Elastic constant C11, mean nearest-neighbour distance, elastic constant C12 and elastic constant C33 for a set of crystals of space group P6_3mc

Using PBE in SIESTA 5.4.2, we obtained the elastic constant C11, mean nearest-neighbour distance, elastic constant C12 and elastic constant C33 of 7 crystals of space group P6_3mc. The table shows them.

| crystal | C11 (GPa) | mean nearest-neighbour distance (Å) | C12 (GPa) | C33 (GPa) |
|---|---|---|---|---|
| Mg3Te2Se | 55 | 2.7119 | 29.5 | 56 |
| NaHgP | 98 | 2.6405 | 51.8 | 43 |
| SiPb3 | 41 | 2.8092 | 22.7 | 48 |
| LiRuN | 259 | 2.0846 | 189.9 | 84 |
| NaCdP | 91 | 2.6587 | 42.7 | 30 |
| Zn3Te2Se | 87 | 2.5742 | 42.8 | 98 |
| NaSnP | 72 | 2.7551 | 14.5 | 39 |

The largest mean nearest-neighbour distance in the table belongs to SiPb3 (2.8092 Å). The smallest mean nearest-neighbour distance belongs to LiRuN (2.0846 Å). Crystals with a larger mean nearest-neighbour distance tend to have a lower elastic constant C12. Compare NaHgP with Zn3Te2Se. The mean nearest-neighbour distance of NaHgP is larger, at 2.6405 Å against 2.5742 Å. But its elastic constant C12 is higher, at 51.8 GPa against 42.8 GPa.